The formation energy and mean nearest-neighbour distance in this table rest on calculations with LDA in CP2K and cover 14 crystals of space group P3m1 that contain sulfur. Unlike the other columns, the mean atomic mass follows directly from the formula, not from the calculations.

| crystal | formation energy (eV/atom) | mean nearest-neighbour distance (Å) | mean atomic mass (u) |
|---|---|---|---|
| Zn2HgSeS2 | -0.610 | 2.3657 | 79 |
| TiMoSeS3 | -1.137 | 2.4082 | 53 |
| ZnHgSeS | -0.491 | 2.4238 | 94 |
| Mg4TeSeS2 | -1.179 | 2.5036 | 46 |
| Cd6SeS5 | -0.641 | 2.5202 | 76 |
| Mo4Te3Se3S2 | -0.558 | 2.5263 | 89 |
| Cd6TeSeS4 | -0.569 | 2.5429 | 84 |
| Hg2SeS | -0.227 | 2.5530 | 128 |
| AlAgSb2S5 | -0.466 | 2.5730 | 60 |
| AlIn7Te2Se3S3 | -0.494 | 2.6035 | 89 |
| Sn4Se3S5 | -0.419 | 2.6066 | 73 |
| Hg6Te2Se3S | -0.166 | 2.6365 | 144 |
| Hg2PbTe2S | -0.113 | 2.7484 | 149 |
| Sb4SeS | -0.111 | 2.8370 | 100 |

Crystals with a larger mean nearest-neighbour distance tend to have a higher formation energy as well, though not in every case. Against the trend, the formation energy of Mg4TeSeS2 is lower than that of Zn2HgSeS2, -1.179 eV/atom against -0.610 eV/atom, although its mean nearest-neighbour distance is larger, 2.5036 Å against 2.3657 Å. The 5 crystals that contain mercury have a mean formation energy of -0.321 eV/atom, the others a mean of -0.619 eV/atom. A similar mean nearest-neighbour distance does not mean a similar formation energy: Mg4TeSeS2 has 2.5036 Å and -1.179 eV/atom, Cd6SeS5 has 2.5202 Å and -0.641 eV/atom. Whether all of these crystals can be made does not follow from such calculations. Some exist only on paper.